I ran PET-OMat-S calculations in UPET 0.3.1 for 8 zirconium-doped crystals that contain oxygen, and the table collects the resulting change in volume per atom and distance to the site's neighbours.

\begin{tabular}{lrrrr}
\hline
crystal & crystal structure & defect & change in volume (\%) & mean distance to neighbours (Å) \\
\hline
La5YO9 & P3m1 & Zr-doped, cell of 45 atoms & -1.822 & 2.09 \\
BiVO4 & I4\_1/a & Zr-doped, cell of 24 atoms & -4.334 & 2.27 \\
TiZnO3 & R3c & Zr-doped, cell of 40 atoms & 1.716 & 2.04 \\
AlGaIn2O6 & P-6m2 & Zr-doped, cell of 30 atoms & 0.321 & 2.17 \\
MgTaNbO6 & P-42\_1m & Zr-doped, cell of 36 atoms & 1.080 & 2.10 \\
Nb2O5 & C2/m & Zr-doped, cell of 28 atoms & 0.634 & 2.11 \\
HfO2 & Pca2\_1 & Zr-doped, cell of 24 atoms & 0.383 & 2.17 \\
Sr2TiO4 & I4/mmm & Zr-doped, cell of 35 atoms & 2.559 & 2.08 \\
\hline
\end{tabular}

The change in volume per atom and the distance to the site's neighbours broadly run in opposite directions here. A larger change in volume per atom usually means a smaller distance to the site's neighbours, though not in every case. The trend does not hold everywhere. Zr-doped Nb2O5 has a larger change in volume per atom than Zr-doped La5YO9 (0.634 % vs. −1.822 %), and still its distance to the site's neighbours (2.11 Å) is larger than that of Zr-doped La5YO9 (2.09 Å).